# Results for films that contain sodium: electron affinity, ionisation energy and minimum direct gap

Each row of the table is one of 6 films that contain sodium. The columns give the electron affinity, ionisation energy and minimum direct gap. All entries were obtained with PBE+D3(BJ) in CP2K 2026.2. The geometries come from a prior relaxation with PBE.

\begin{tabular}{lrrrrr}
\hline
crystal & crystal structure & film & electron affinity (eV) & ionisation energy (eV) & minimum direct gap (eV) \\
\hline
Na2HgO2(110) & – & 7 Å, Hg at the surface & 2.908 & 4.8 & 1.910 \\
Na4AgCl5(100) & Immm & 6.0 Å & 3.510 & 5.0 & 1.575 \\
Na6Ca2HgO6(110) & – & 7 Å, Ca at the surface & 1.678 & 2.4 & 0.772 \\
Na6HgPb2O6(110) & – & 7 Å, Pb at the surface & 2.901 & 4.3 & 1.395 \\
NaSbO3(10-11) & R-3 & 4.5 Å & 4.106 & 6.4 & 2.333 \\
Na2Ag2TeO(100) & Cmm2 & 16.3 Å & 2.667 & 4.2 & 1.581 \\
\hline
\end{tabular}

The electron affinity ranges from 1.678 eV for Na6Ca2HgO6(110) to 4.106 eV for NaSbO3(10-11). Sorted by electron affinity, the crystals stand in the same order as sorted by ionisation energy. There is no exception. The mean electron affinity is 2.496 eV for the 3 crystals that contain mercury. For the rest it is 3.428 eV.